**Results: Poisson's ratio, Young's modulus, mean nearest-neighbour distance and bulk modulus of crystals that contain oxygen**

This section reports the Poisson's ratio, Young's modulus, mean nearest-neighbour distance and bulk modulus of 11 crystals that contain oxygen. The values were calculated with SevenNet 0.13.0, using SevenNet-l3i5.

```
crystal            structure  Poisson's ratio  Young's modulus (GPa)  mean nearest-neighbour distance (Å)  bulk modulus (GPa)
ScZnInO4                 R3m             0.34                    135                                 2.05               139.5
HfGeO3      cubic perovskite             0.33                    178                                 2.21               171.1
BaCaHf2O6               Pmm2             0.28                    193                                 2.17               144.5
Na3Ta2SbO9             P-3m1             0.27                    261                                 2.15               186.4
Y3GaO6                    R3             0.32                    149                                 2.12               138.7
HfSi2SnO8                P-4             0.26                     23                                 1.69                15.8
CsLiMoO4               F-43m             0.35                     29                                 2.06                31.9
MgTiSnO5              Cmc2_1             0.32                    157                                 1.96               141.8
HfZnO3                    Cm             0.30                    110                                 1.99                90.6
La2TeSO2                Aem2             0.32                     75                                 2.46                68.7
Ti2Se2O                P-6m2             0.32                    102                                 2.33                92.9
```

When the crystals are compared in pairs, the one with the higher bulk modulus usually also has the higher Young's modulus. This does not hold for ScZnInO4 compared with Y3GaO6. With a higher bulk modulus, 139.5 GPa versus 138.7 GPa, ScZnInO4 nonetheless has a lower Young's modulus, 135 GPa versus 149 GPa. The Young's moduli range from 23 GPa for HfSi2SnO8 to 261 GPa for Na3Ta2SbO9.